Below are the mean nearest-neighbour distance and density of 13 crystals that contain iridium. They were calculated with the unnamed plane-wave code, using r2SCAN. Mean atomic masses were taken from the formulas and did not come from the calculations.

```
crystal,structure,mean atomic mass (u),mean nearest-neighbour distance (Å),density (g/cm³)
IrPb,NiAs type,199.7,2.778,15.8
MnIr,P4/mmm,123.6,2.650,15.0
NbIr,Pmma,142.6,2.760,14.8
TiAlIrRu,F-43m,92.0,2.624,11.0
Zr3Mn3Ir3Si2Ge,Imm2,95.3,2.640,10.9
Ti3Al3Co2IrRu3,Imm2,69.8,2.556,8.7
Sr3Ir2O7,Ccce,63.3,2.118,7.9
TiIrO4,Cmmm,50.7,1.972,7.9
Ni3IrSi4,Pmc2_1,60.1,2.297,7.9
Y4Zn2CuIr,R-3m,92.8,2.993,7.2
Hf2Ti5IrSi8,Pm,63.3,2.497,7.0
Co2IrSi6,P-3m1,53.2,2.296,6.6
Co3IrSi8,C2/m,49.5,2.304,6.2
```

The calculated density was highest for IrPb (15.8 g/cm³) and lowest for Co3IrSi8 (6.2 g/cm³). As a tendency, the mean atomic mass was higher for crystals with a higher density. TiIrO4 was an exception when compared with Hf2Ti5IrSi8. Its density was higher, 7.9 g/cm³ against 7.0 g/cm³, and yet its mean atomic mass was lower, 50.7 u against 63.3 u. The volume per atom explained why Hf2Ti5IrSi8 was less dense than TiIrO4 in spite of its heavier atoms. It was 15.1 Å³ for Hf2Ti5IrSi8 and only 10.6 Å³ for TiIrO4. Averaged over the 3 crystals that contain cobalt, the density was 7.2 g/cm³. For the remaining crystals the mean was 10.5 g/cm³.

Calculations of this kind did not show whether all of these crystals can be made, and some exist only on paper.